Table of mean nearest-neighbour distance and maximum zone-centre phonon frequency without LO shift for crystals that contain antimony

We calculated the mean nearest-neighbour distance and maximum zone-centre phonon frequency without LO shift of 10 crystals that contain antimony with SevenNet-l3i5+D3(BJ). The calculations were run in SevenNet 0.13.0. The results are in the table.

| crystal | structure | mean nearest-neighbour distance (Å) | max. phonon at Γ, no LO shift (cm⁻¹) |
|---|---|---|---|
| ScPdSb | half-Heusler | 2.7249 | 220 |
| TaSbO5 | I4mm | 1.9093 | 998 |
| GaSb | wurtzite | 2.6264 | 189 |
| BiSbO4 | Cmmm | 2.0598 | 688 |
| InAlSb2 | R3m | 2.7028 | 287 |
| CuSbBr2F2 | Pmn2_1 | 2.2377 | 435 |
| BiSb3Te4Se2 | Pm | 2.9472 | 174 |
| Na3SbO4 | I-43m | 2.1161 | 688 |
| ScPb2SbO6 | Amm2 | 2.0995 | 707 |
| Al2SbP | R3m | 2.4427 | 395 |

- The highest maximum zone-centre phonon frequency without LO shift belongs to TaSbO5, with 998 cm⁻¹. The lowest maximum zone-centre phonon frequency without LO shift belongs to BiSb3Te4Se2, with 174 cm⁻¹.
- In most cases, a higher maximum zone-centre phonon frequency without LO shift goes with a smaller mean nearest-neighbour distance. There may be exceptions.
- An exception is ScPdSb. Its maximum zone-centre phonon frequency without LO shift is higher than that of GaSb, at 220 cm⁻¹ against 189 cm⁻¹. Its mean nearest-neighbour distance is larger, though, at 2.7249 Å against 2.6264 Å.
- 4 crystals in the table contain oxygen. Their mean maximum zone-centre phonon frequency without LO shift is 770 cm⁻¹. The other crystals have a mean maximum zone-centre phonon frequency without LO shift of 283 cm⁻¹.